The table below lists the formation energy, density and volume per atom of 10 crystals that contain aluminium, as calculated with rVV10 in the unnamed code. The column with the mean atomic mass requires no calculation, since it is determined by the formula alone.

```
crystal             mean atomic mass (u)  formation energy (eV/atom)  density (g/cm³)  volume per atom (Å³)
AlB5Sb2N4 (P3m1)                   31.72                       0.400            4.119                 12.79
AlBP2 (P3m1)                       24.93                       0.002            2.678                 15.46
TiAl2GaSb4 (P-4m2)                 82.32                      -0.032            4.412                 30.98
YAlBN3 (P-3m1)                     28.12                      -0.069            3.311                 14.10
AlGa2Ag3Se3S3 (Cm)                 68.59                      -0.282            4.856                 23.46
Al5GaAs3I3 (Cm)                    67.51                      -0.309            3.839                 29.20
ZnAl2P2I2 (R3m)                    62.16                      -0.362            3.752                 27.51
Al2BrN (P-6m2)                     36.97                      -0.623            2.958                 20.75
Al3BN4 (P-6m2)                     18.47                      -0.716            2.456                 12.49
AlB2N3 (Amm2)                      15.10                      -1.000            2.362                 10.62
```

- Of the crystals listed, AlGa2Ag3Se3S3 has the highest density, 4.856 g/cm³, and AlB2N3 the lowest, 2.362 g/cm³.
- As the mean atomic mass increases, the density mostly increases too.
- Compare ZnAl2P2I2 with AlB5Sb2N4. The mean atomic mass is higher for ZnAl2P2I2 (62.16 u, against 31.72 u), while the density of ZnAl2P2I2 is lower (3.752 g/cm³, against 4.119 g/cm³).
- That ZnAl2P2I2 is less dense than AlB5Sb2N4, even with heavier atoms, follows from the greater room its atoms take up: the volume per atom is 27.51 Å³ for ZnAl2P2I2 and 12.79 Å³ for AlB5Sb2N4.
- Separating the 3 crystals that contain gallium from the others gives mean densities of 4.369 g/cm³ and 3.091 g/cm³, respectively.
- AlGa2Ag3Se3S3 (mean atomic mass 68.59 u, density 4.856 g/cm³) and Al5GaAs3I3 (mean atomic mass 67.51 u, density 3.839 g/cm³) agree closely in the first property and differ clearly in the second.